## Mean nearest-neighbour distance and surface energy of films with (100) faces that contain oxygen

Using MACE 0.3.16 at the MACE-MPA-0 level, we have calculated the mean nearest-neighbour distance and surface energy of 16 films with (100) faces that contain oxygen, and the table below sets them side by side.

```
crystal         crystal structure    film  mean nearest-neighbour distance (Å)  surface energy (J/m²)
Li2CdSiO4(100)               C2/m  19.2 Å                                1.916                   0.50
ZrSO(100)                  P4/nmm  10.7 Å                                2.309                   0.73
HfTiO4(100)                  C2/m  10.0 Å                                1.985                   1.09
Ga2O3(100)                   Pbcn   3.7 Å                                1.918                   1.20
MgZn5O6(100)                   C2  14.5 Å                                1.969                   0.95
SiGeN2O(100)                 P2_1   9.7 Å                                1.691                   1.59
NbCuO3(100)                  C2/m   5.1 Å                                1.863                   0.32
CaLi2GeO4(100)              I-42m  10.3 Å                                1.901                   0.96
MoO2(100)                P4_2/mnm   4.7 Å                                1.972                   1.18
NbO2(100)                    C2/m  12.2 Å                                1.941                   1.03
Ba2CuO3(100)                 Immm   7.5 Å                                2.149                   0.88
La2CuO4(100)               I4/mmm   4.0 Å                                2.135                   0.87
GaInO3(100)                  C2/m   6.3 Å                                1.937                   0.38
NbSi2BiO8(100)              I-4m2   6.9 Å                                1.739                   0.45
SnO2(100)                  rutile   9.7 Å                                2.058                   1.15
MgSiO3(100)                  C2/m  18.9 Å                                1.719                   0.20
```

Within this set of crystals, the surface energy and the mean nearest-neighbour distance vary without any clear connection between them. The surface energy ranges from 0.20 J/m² for MgSiO3(100) up to 1.59 J/m² for SiGeN2O(100).